Computed Fermi velocity and density of states near the Fermi level of crystals of two elements

Let's look at 12 crystals of two elements. We use Quantum ESPRESSO with r2SCAN to calculate their Fermi velocity and density of states near the Fermi level, and the table sums them up. We take the crystal structures as relaxed beforehand with PBE, and compute everything here on top of them. Unlike the other columns, the mean atomic mass follows from the formula rather than from the calculations.

| crystal | mean Fermi velocity (×10⁵ m/s) | mean atomic mass (u) | DOS within 0.2 eV of the Fermi level (states/eV per atom) |
|---|---|---|---|
| Hf3Mn (P4/mmm) | 2.968 | 148 | 1.1 |
| V2H (C2/m) | 3.479 | 34 | 0.7 |
| TiTa (Cmmm) | 3.567 | 114 | 1.7 |
| MoC (zinc blende) | 3.781 | 54 | 0.6 |
| NbN (zinc blende) | 3.842 | 53 | 0.7 |
| TiCo (CsCl type) | 4.340 | 53 | 0.5 |
| VSi (Cmmm) | 4.898 | 40 | 0.6 |
| ScRu (CsCl type) | 5.498 | 73 | 0.9 |
| TaW (Cmmm) | 6.297 | 182 | 0.8 |
| MoN (WC type) | 6.410 | 55 | 0.5 |
| LiAg2 (CdI2 type) | 11.616 | 74 | 0.3 |
| ZnPt (P4/mmm) | 11.693 | 130 | 0.2 |

- Of all these crystals, Hf3Mn shows the lowest Fermi velocity at 2.968 ×10⁵ m/s, while ZnPt reaches 11.693 ×10⁵ m/s, the highest Fermi velocity here.
- When the Fermi velocity goes up, the density of states near the Fermi level mostly goes down.
- Not every pair follows it. ScRu has a Fermi velocity of 5.498 ×10⁵ m/s and MoC one of 3.781 ×10⁵ m/s, but the density of states near the Fermi level of ScRu is 0.9 states/eV per atom, which is higher than the 0.6 states/eV per atom of MoC.